**Calculated Fermi velocity and elastic constant C44 of crystals of two elements**

Using r2SCAN+D3(BJ) as implemented in VASP, the Fermi velocity and elastic constant C44 of 8 crystals of two elements were calculated. The results are shown below.

| crystal | mean Fermi velocity (×10⁵ m/s) | C44 (GPa) |
|---|---|---|
| Al2Au (antifluorite) | 11.250 | 58.62 |
| LaIn3 (Cu3Au type) | 6.134 | 34.71 |
| LuIn3 (Cu3Au type) | 7.445 | 28.29 |
| PtSe2 (CdI2 type) | 3.380 | 27.14 |
| In2Au (antifluorite) | 12.042 | 26.99 |
| SnSb (rock salt) | 14.971 | 19.74 |
| Ga2Au (antifluorite) | 11.664 | 10.19 |
| SnTe2 (R-3m) | 5.002 | 6.99 |

No clear connection between the elastic constant C44 and the Fermi velocity can be seen among these crystals. At 58.62 GPa, the elastic constant C44 of Al2Au is the highest listed here. The lowest value, 6.99 GPa, is that of SnTe2.